**Results for crystals of space group Cm: electronic permittivity and longitudinal speed of sound**

The table below lists the electronic permittivity and longitudinal speed of sound of 8 crystals of space group Cm. All values were calculated with PBEsol in VASP 6.6.1.

```
crystal    electronic relative permittivity  longitudinal speed of sound (km/s)
NbIn2SbO8                               4.4                               6.011
Al6SbAs4P                               9.9                               5.762
Sc2GaInO6                               4.6                               5.813
Al2GaAsP2                               9.6                               6.444
MgSiO3                                  3.3                               6.322
Sc2AlGaN4                               8.7                               8.947
YScC3N6                                 5.2                               7.406
AlGa2B3N6                               5.3                               9.653
```

Sorting by electronic permittivity does not put the longitudinal speed of sound values into any recognisable order. No crystal here exceeds Al6SbAs4P in electronic permittivity, which reaches 9.9, and none falls below MgSiO3, which comes to 3.3. Close agreement in electronic permittivity between YScC3N6 and AlGa2B3N6, at 5.2 and 5.3, is not matched in longitudinal speed of sound, which comes to 7.406 km/s and 9.653 km/s respectively. A mean electronic permittivity of 8.4 is found for the 4 crystals that contain aluminium, compared with 4.4 for all others.